**Calculated mean nearest-neighbour distance and bulk modulus of crystals of space group Immm**

The table below lists the mean nearest-neighbour distance and bulk modulus of 9 crystals of space group Immm, as calculated with PET-OMat-S in UPET.

\begin{tabular}{lrr}
\hline
crystal & mean nearest-neighbour distance (Å) & bulk modulus (GPa) \\
\hline
Al6GaIn & 2.947 & 60 \\
NiAg2 & 2.722 & 114 \\
Ag2Mo & 2.703 & 137 \\
Ni4PdSi10 & 2.364 & 144 \\
Co3Ni2Si10 & 2.305 & 155 \\
Nb2MoSi6 & 2.646 & 175 \\
Ni2W3 & 2.623 & 241 \\
Mn3Fe6Si2Ge & 2.409 & 260 \\
HfTi4N5 & 2.132 & 262 \\
\hline
\end{tabular}

In general, a larger mean nearest-neighbour distance goes along with a lower bulk modulus in these crystals, with some exceptions. A counterexample appears with Nb2MoSi6 and Ni4PdSi10: with 2.646 Å against 2.364 Å, Nb2MoSi6 has the larger mean nearest-neighbour distance, and still its bulk modulus is higher, at 175 GPa compared with 144 GPa. Likewise, Ni2W3 has a larger mean nearest-neighbour distance than Co3Ni2Si10 (2.623 Å against 2.305 Å), and still the bulk modulus of Ni2W3 is higher, with 241 GPa compared with 155 GPa. The highest bulk modulus in this set belongs to HfTi4N5 (262 GPa), and the lowest bulk modulus belongs to Al6GaIn (60 GPa).